**Table of mean nearest-neighbour distance and bulk modulus for crystals of space group Amm2**

This table covers 11 crystals of space group Amm2. Their mean nearest-neighbour distance and bulk modulus were calculated with SevenNet-0 using SevenNet.

```
crystal        mean nearest-neighbour distance (Å)  bulk modulus (GPa)
MgHfTiO5                                      1.97               148.5
ZrHf3Al12                                     2.82               102.4
Ge15C                                         2.37                51.2
La2SiGe                                       2.89                60.6
Ti2TaPd3Si3                                   2.53               162.0
HfTiPb2O6                                     2.05               109.0
Mg3CdH6F2                                     1.93                36.6
Sr2Pd4BiAsP2                                  2.66                78.0
V2AsPO8                                       1.68                85.8
CoNiCu4Sn2                                    2.59               131.4
MnCu4HgGe2Te8                                 2.62                49.9
```

The bulk modulus gives little guide to the mean nearest-neighbour distance here. The bulk modulus ranges from 36.6 GPa for Mg3CdH6F2 to 162.0 GPa for Ti2TaPd3Si3.